The 15 crystals that contain cobalt in the following table are characterised by their formation energy and maximum atomic spin moment, each value being the result of a calculation with PBE+U in VASP.

| crystal | formation energy (eV/atom) | max. spin moment of an atom (μB) |
|---|---|---|
| EuFeCo4 (Immm) | 0.09 | 6.74 |
| NaCaCoF6 (C2/c) | -3.09 | 3.27 |
| Sr2VCoO6 (Cm) | -2.54 | 3.03 |
| Co2SnO5 (C2/c) | -1.51 | 2.99 |
| YCo3PbO7 (Cm) | -1.83 | 2.93 |
| K2Co2O3F2 (Cm) | -1.94 | 2.92 |
| LiAlCoF6 (P-31c) | -3.23 | 2.82 |
| LiYCo2F8 (I422) | -3.14 | 2.80 |
| V3CoP4O16 (Pm) | -2.55 | 2.76 |
| Sr2CoWO6 (P2_1/c) | -2.63 | 2.74 |
| CoAs2O4 (P4_2/mbc) | -1.55 | 2.73 |
| Ca2V2CoO8 (Cmce) | -2.60 | 2.71 |
| Mg2Zn2CoO5 (R-3m) | -2.13 | 2.71 |
| Sr5V3Co2O14 (P-3m1) | -2.69 | 2.62 |
| Ba3Co2MoO9 (P6_3/mmc) | -2.37 | 0.00 |

The highest formation energy in the table belongs to EuFeCo4 and the lowest to LiAlCoF6, the two values being 0.09 eV/atom and -3.23 eV/atom. In this table the formation energy does not follow the maximum atomic spin moment in any evident manner. The 4 crystals that contain fluorine have a mean formation energy of -2.85 eV/atom, whereas the others average -2.03 eV/atom.